Crystals that contain sodium: mean nearest-neighbour distance, formation energy and density

Listed below are the mean nearest-neighbour distance, formation energy and density of 11 crystals that contain sodium. The numbers come from calculations with SevenNet-l3i5 as the method and SevenNet as the code. The column of mean atomic mass comes from the formula, not from the calculations.

```
crystal        structure  mean nearest-neighbour distance (Å)  mean atomic mass (u)  formation energy (eV/atom)  density (g/cm³)
NaLiO4              P2/m                                 1.63                    16                      -0.857            2.324
Na2SeO4             Fddd                                 1.88                    27                      -1.360            3.063
Na2PtH6            Fm-3m                                 1.86                    27                      -0.343            4.130
NaAuF4            I4/mcm                                 2.06                    49                      -1.754            5.518
NaTaO3              Amm2                                 2.10                    50                      -2.638            6.610
NaSnS2             Fd-3m                                 2.79                    51                      -0.684            3.785
Na2Nb2Se3O3           R3                                 2.29                    52                      -1.439            4.626
Na2HgO2           I4/mmm                                 2.16                    56                      -1.073            5.663
NaTaN2              R-3m                                 2.22                    58                      -0.949            7.905
NaRePb2O6          Fm-3m                                 2.14                    72                      -1.387            8.497
NaAg2        cubic Laves                                 3.01                    80                      -0.095            6.056
```

The mean atomic mass and the density move mostly in the same direction: a higher mean atomic mass usually goes with a higher density. The tendency does not hold for NaSnS2 compared with NaAuF4. With 51 u its mean atomic mass is higher than the 49 u of NaAuF4, while its density of 3.785 g/cm³ is lower than 5.518 g/cm³. The lower density of NaSnS2 comes from the space its atoms occupy. Its volume per atom is 22.575 Å³, while that of NaAuF4 is 14.843 Å³, and this more than makes up for the heavier atoms of NaSnS2. The highest density in this set belongs to NaRePb2O6 (8.497 g/cm³) and the lowest to NaLiO4 (2.324 g/cm³).